## Maximum zone-centre phonon frequency without LO shift, transverse speed of sound and minimum direct gap of crystals of space group P-43m

In this table, 8 crystals of space group P-43m appear with their maximum zone-centre phonon frequency without LO shift, transverse speed of sound and minimum direct gap. None of the numbers were measured. All were calculated with r2SCAN in the unnamed plane-wave code.

```
crystal	max. phonon at Γ, no LO shift (cm⁻¹)	transverse speed of sound (km/s)	minimum direct gap (eV)
Mg3ZnSe4	310.0	2.306	2.81
GaIn3N4	611.8	3.111	0.28
Si5Ge3	473.8	4.286	0.70
Si7Ge	507.2	4.963	0.59
Ge3C5	852.9	5.843	1.92
Si3SnC4	807.5	5.960	2.09
SnC7	1194.8	6.236	1.65
B4PN3	1190.8	9.142	2.11
```

At the top end of the transverse speed of sound range stands B4PN3 with 9.142 km/s. The bottom end is Mg3ZnSe4 with 2.306 km/s. As a tendency, maximum zone-centre phonon frequency without LO shift and transverse speed of sound rise together. Entries with a higher maximum zone-centre phonon frequency without LO shift generally show a higher transverse speed of sound.

One exception is GaIn3N4: its maximum zone-centre phonon frequency without LO shift is higher than that of Si5Ge3 (611.8 cm⁻¹ against 473.8 cm⁻¹), yet its transverse speed of sound is lower, at 3.111 km/s against 4.286 km/s. SnC7 and B4PN3 have nearly the same maximum zone-centre phonon frequency without LO shift (1194.8 cm⁻¹ and 1190.8 cm⁻¹) but clearly different transverse speed of sound: 6.236 km/s against 9.142 km/s.